**Crystals of space group P-4m2 that contain arsenic: volume per atom, band gap and density**

Collected here are 10 crystals of space group P-4m2 that contain arsenic together with their volume per atom, band gap and density, as calculated in VASP with LAK. The mean atomic mass in the table is not a result of the calculations but follows directly from the formula.

| crystal | mean atomic mass (u) | volume per atom (Å³) | band gap (eV) | density (g/cm³) |
|---|---|---|---|---|
| In2AsN | 80 | 22.3 | 0.0 | 5.9 |
| B2SbAs | 55 | 16.4 | 1.3 | 5.5 |
| GaBAs2 | 58 | 18.7 | 1.1 | 5.1 |
| In2AsP | 84 | 28.2 | 0.8 | 4.9 |
| GaAlAs2 | 62 | 23.7 | 1.7 | 4.3 |
| Ga2AsP | 61 | 22.4 | 1.7 | 4.5 |
| Al2AsP | 40 | 22.1 | 2.0 | 3.0 |
| GaAs3N4 | 44 | 14.6 | 0.0 | 5.0 |
| GaInAsP | 73 | 25.3 | 1.0 | 4.8 |
| In2SbAs | 107 | 33.7 | 0.0 | 5.2 |

The volume per atom and the mean atomic mass largely go together: a larger volume per atom usually comes with a higher mean atomic mass. One exception is GaAlAs2, which has a larger volume per atom than In2AsN (23.7 Å³ against 22.3 Å³) but a lower mean atomic mass (62 u against 80 u).